Table of mean nearest-neighbour distance and density for crystals of space group R-3c

This page collects the mean nearest-neighbour distance and density of 10 crystals of space group R-3c, as calculated with SevenNet-l3i5 in SevenNet 0.13.0. The mean atomic mass depends only on the formula, so it is not an outcome of the calculations.

```
crystal    mean atomic mass (u)  mean nearest-neighbour distance (Å)  density (g/cm³)
Zr3O                         72                                 2.28             6.61
TaAgO3                       67                                 2.10             8.95
Ba4ZrO6                      67                                 2.40             5.81
LuScO3                       54                                 2.02             6.64
Zn3AgSbO6                    47                                 1.98             6.08
LaAlO3                       43                                 2.04             6.37
CdCO3                        34                                 1.51             4.75
YAlO3                        33                                 1.98             5.23
CaGeO3                       32                                 1.85             3.56
ScAlO3                       24                                 1.93             4.11
```

Of all the entries, Ba4ZrO6 comes out with the largest mean nearest-neighbour distance (2.40 Å) and CdCO3 with the smallest mean nearest-neighbour distance (1.51 Å). The mean atomic mass and the mean nearest-neighbour distance go roughly together in this table, in that a higher mean atomic mass usually comes with a larger mean nearest-neighbour distance. One exception is CdCO3 against ScAlO3: CdCO3 has the higher mean atomic mass (34 u against 24 u), yet its mean nearest-neighbour distance is smaller, at 1.51 Å compared with 1.93 Å. In ScAlO3 1.93 Å, YAlO3 1.98 Å, LaAlO3 2.04 Å, where only one element moves down its group of the periodic table, the mean nearest-neighbour distance goes up each time.